Listed below are 12 crystals of space group P4/mmm that contain oxygen with their transverse speed of sound and mean nearest-neighbour distance, all calculated in VASP 6.6.1 with PBEsol.

| crystal | transverse speed of sound (km/s) | mean nearest-neighbour distance (Å) |
|---|---|---|
| Sr2TeO | 2.52 | 3.0468 |
| Ca2SeO | 3.58 | 2.7238 |
| BaMgO2 | 3.17 | 2.5182 |
| FePbO2 | 2.48 | 2.3787 |
| BaTaAsO2 | 3.04 | 2.3495 |
| Mg2ZnCdO4 | 3.77 | 2.2009 |
| Ba4ZrHf2TiO12 | 3.81 | 2.2000 |
| Ba2ScTaO6 | 3.74 | 2.1832 |
| Ba2ZrTiO6 | 4.13 | 2.1798 |
| BaNaTa2O6 | 3.72 | 2.1730 |
| W3MoO12 | 4.49 | 1.9003 |
| LiNiO2 | 4.36 | 1.8970 |

Of the crystals listed, W3MoO12 has the highest transverse speed of sound, at 4.49 km/s, and FePbO2 the lowest, at 2.48 km/s. In most cases, a crystal with a larger mean nearest-neighbour distance has a lower transverse speed of sound.

One exception is Ba4ZrHf2TiO12. It has a larger mean nearest-neighbour distance than BaNaTa2O6, 2.2000 Å against 2.1730 Å, but a higher transverse speed of sound, 3.81 km/s against 3.72 km/s. Ca2SeO and FePbO2 form a further exception: Ca2SeO has the larger mean nearest-neighbour distance (2.7238 Å against 2.3787 Å), yet its transverse speed of sound is higher than that of FePbO2 (3.58 km/s against 2.48 km/s).